Listed here are 6 films that contain hydrogen with their surface energy and ionisation energy, calculated with PBE in SIESTA.

```
crystal       crystal structure    film  surface energy (J/m²)  ionisation energy (eV)
RbKH2(11-20)               R-3m   8.3 Å                  0.298                     3.0
BaHCl(100)               P4/nmm  11.1 Å                  0.486                     4.5
LiH(110)              rock salt  14.1 Å                  0.812                     4.2
Sr2PH(11-20)               P3m1   4.4 Å                  0.548                     2.8
CaH2(010)                  Pnma   7.1 Å                  0.664                     4.4
LaH2F(11-20)             P6/mmm   4.1 Å                  0.472                     4.7
```

In this set, the ionisation energy does not follow the surface energy in any clear way. LaH2F(11-20) has the highest ionisation energy, at 4.7 eV, and Sr2PH(11-20) the lowest, at 2.8 eV.